Listed here are 11 crystals that contain tellurium and their mean nearest-neighbour distance, maximum zone-centre phonon frequency without LO shift and band gap, each value calculated by the unnamed code with r2SCAN+rVV10.

```
crystal             mean nearest-neighbour distance (Å)  max. phonon at Γ, no LO shift (cm⁻¹)  band gap (eV)
CdMoTeO6 (P-42_1m)                               1.8618                                   967          3.459
WMoTe4 (P-6m2)                                   2.7216                                   292          0.916
MoTeSe (P6_3mc)                                  2.5991                                   325          0.806
WTeS (R3m)                                       2.5235                                   397          0.748
Bi2Te2S (R-3m)                                   3.0162                                   203          0.573
GaInTe2 (P6_3mc)                                 2.6829                                   248          0.487
SiTe2 (CdI2 type)                                2.7128                                   329          0.000
CdPbTe2 (R-3m)                                   3.0903                                   117          0.000
Sr2Bi2Te5 (P-3m1)                                3.1676                                   139          0.000
PtTe2 (CdI2 type)                                2.7026                                   170          0.000
Ca2Bi2Te5 (P-3m1)                                3.0820                                   202          0.000
```

On the whole, band gap follows maximum zone-centre phonon frequency without LO shift: the higher the maximum zone-centre phonon frequency without LO shift, the larger the band gap, with exceptions. SiTe2 and Bi2Te2S go against this: SiTe2 has the higher maximum zone-centre phonon frequency without LO shift (329 cm⁻¹ against 203 cm⁻¹) but the smaller band gap (0.000 eV against 0.573 eV). Crystals that contain molybdenum (3 of them) average 1.727 eV in band gap. The others average 0.226 eV.